Computed formation energy, effective electron mass, band gap and mean nearest-neighbour distance for crystals that contain lithium

We calculated the formation energy, effective electron mass, band gap and mean nearest-neighbour distance of 13 crystals that contain lithium with PBE as implemented in VASP, and the table that follows reports the values obtained. Calculations of this kind do not show whether all of these crystals can actually be made, and some of them exist only on paper.

```
crystal    structure  formation energy (eV/atom)  electron mass (mₑ)  band gap (eV)  mean nearest-neighbour distance (Å)
LiAgPdO2        Imm2                     -0.7533               0.777          0.710                                 2.07
LiZnAlF6       P-31c                     -2.9998               0.583          5.642                                 1.88
LiScS2           R3m                     -1.5241               1.834          1.923                                 2.40
LiGaO2        Pna2_1                     -2.0373               0.404          3.186                                 1.90
NaLiTa2O6       Amm2                     -2.6424               0.488          2.576                                 1.99
LiYHf2O6      P4/mmm                     -3.1207               0.511          3.054                                 2.19
LiYSeO          P3m1                     -2.1785               0.830          1.503                                 2.18
Li2SbH2Cl         Pm                     -0.5436               0.088          0.395                                 2.03
Na2LiS3         Amm2                     -0.8233               0.351          0.637                                 2.47
Ba2LiAgF6      Fm-3m                     -2.9634               0.519          2.671                                 2.20
LiSbO2          R-3m                     -1.2676               0.383          0.531                                 2.34
LiAgH2        Pmn2_1                     -0.1265               0.591          1.753                                 1.86
NaLi4F5         R-3m                     -2.8885               0.962          7.469                                 2.08
```

A general tendency emerges from the data, in that a smaller band gap is usually found in crystals with a higher formation energy. Not all crystals follow the trend, as LiAgH2 and LiSbO2 show. The formation energy is higher for LiAgH2 (-0.1265 eV/atom versus -1.2676 eV/atom), but the band gap of LiAgH2, 1.753 eV, is larger than that of LiSbO2, 0.531 eV. Another exception is found when NaLi4F5 is compared with LiYHf2O6. With -2.8885 eV/atom against -3.1207 eV/atom, NaLi4F5 has the higher formation energy of the two, yet its band gap is larger, namely 7.469 eV as opposed to 3.054 eV for LiYHf2O6.